### Net spin moments per atom of crystals that contain cobalt

Using PBE in SIESTA 5.4.2, net spin moments per atom were calculated for 18 crystals that contain cobalt, and the table gives the results. All structures come from an earlier relaxation with PBEsol, a different method. The column of mean atomic mass follows from the formula alone.

```
crystal	structure	mean atomic mass (u)	net moment per atom (μB)
CoCuRh4O8	F-43m	47	0.256
Mn4Co4CN	P4/mmm	48	1.464
MnFe2Co2	Fmmm	57	2.050
Co3PtSi4	Amm2	61	0.168
Mn2CoNi12Pd	I4/mmm	61	0.995
CoNiBi2O6	P4mm	63	0.152
CoNi2Pd	P3m1	71	0.885
LaCoPdSi2	I-4m2	72	0.231
LaYCo4Cu4As4	Pm	73	0.255
Co7Rh3Ru2	P321	77	0.808
CoRu3	Pmm2	91	0.111
MnCoNiPt	Pmm2	92	1.544
Fe3CoPt2	P3m1	103	1.693
Fe2Co3Pt3	Fmmm	109	1.494
CoPt	CsCl type	127	1.144
Ta2CoMo	Heusler	129	0.220
CoNiPt4Ru2	R-3m	138	0.487
MnCoPt6	R-3m	161	0.803
```

At the top of the range, MnFe2Co2 reaches a net spin moment per atom of 2.050 μB. At the bottom stands CoRu3 with 0.111 μB. In this table the net spin moment per atom and the mean atomic mass show no clear relation.

Calculations of this kind do not show whether all of these crystals can be made, and some of them exist only on paper.